The table lists the net spin moment per atom and Fermi velocity of 19 crystals that contain cobalt, as calculated with PBE in SIESTA 5.4.2. Unlike the other values, the mean atomic mass follows from the chemical formula.

```
crystal   structure  net moment per atom (μB)  mean Fermi velocity (×10⁵ m/s)  mean atomic mass (u)
Mg2Co     CdI2 type                       0.4                             3.6                    36
CaCoSO         Pmmm                       0.5                             3.0                    37
ZnCoO2         P3m1                       0.8                             1.0                    39
VCo2Si      Heusler                       0.7                             2.0                    49
ZnFeCoSi      F-43m                       0.9                             2.0                    52
Fe2Co          Fmmm                       2.3                             4.2                    57
MnFeCoNi       Pmmm                       2.2                             2.6                    57
FeCo3         P-6m2                       1.9                             2.7                    58
Co3Cu          R-3m                       1.2                             3.0                    60
CoNiCu         I4mm                       0.7                             3.1                    60
MnCoRuSi      F-43m                       1.0                             1.7                    61
CoNiGe2        Pmm2                       0.1                             3.3                    66
ZrCo      CsCl type                       0.4                             3.9                    75
CoNi2Pt         R3m                       0.8                             2.9                    93
Co2NiPt        Pmmm                       1.2                             2.8                    93
MnCoPdPt       Pmm2                       1.6                             3.1                   104
CoNiPdPt       P4mm                       0.8                             3.2                   105
TaCo      CsCl type                       0.9                             2.9                   120
CoPt           R-3m                       1.1                             3.8                   127
```

Among the crystals listed, Fe2Co has the largest net spin moment per atom, at 2.3 μB, and CoNiGe2 the smallest, at 0.1 μB. No systematic connection is found between the net spin moment per atom and the mean atomic mass of the crystals listed. When the 4 crystals that contain iron are taken separately, their mean net spin moment per atom is 1.8 μB, against 0.8 μB for all others.